**Calculated surface energy, mean nearest-neighbour distance and ionisation energy for films that contain tellurium**

We consider 10 films that contain tellurium. Their surface energy, mean nearest-neighbour distance and ionisation energy were computed in Quantum ESPRESSO 7.5 at the PBE level and are listed below.

| crystal | crystal structure | film | surface energy (J/m²) | mean nearest-neighbour distance (Å) | ionisation energy (eV) |
|---|---|---|---|---|---|
| KScTeS(11-20) | R3m | 8.1 Å | 0.34 | 2.7208 | 4.4 |
| GeSn4Te4Se(11-20) | R3m | 6.6 Å | 0.30 | 2.8013 | 4.6 |
| PtTeSe(11-20) | P-3m1 | 3.9 Å | 0.40 | 2.4952 | 4.7 |
| Zn5TeS4(100) | I-4m2 | 4.0 Å | 0.26 | 2.2996 | 5.1 |
| CdTe(10-10) | wurtzite | 12.1 Å | 0.18 | 2.8196 | 5.3 |
| Hg5Te2Se2S(11-20) | R3m | 4.5 Å | 0.06 | 2.6298 | 5.3 |
| Zn4TeSe2S(11-20) | P3m1 | 10.2 Å | 0.18 | 2.4206 | 5.4 |
| CuTe2Br(010) | P2_1/c | 12.0 Å | 0.25 | 2.5085 | 5.5 |
| ZnCdTe2(11-20) | P3m1 | 4.5 Å | 0.14 | 2.6522 | 5.6 |
| Zn5TeSe2S2(11-20) | R3m | 4.0 Å | 0.19 | 2.3418 | 5.9 |

An inverse trend is visible. Crystals with a higher surface energy mostly show a lower ionisation energy. Compare Zn5TeSe2S2(11-20) and Hg5Te2Se2S(11-20). The surface energy of Zn5TeSe2S2(11-20) is higher, at 0.19 J/m² against 0.06 J/m². Yet its ionisation energy is higher: 5.9 eV against 5.3 eV.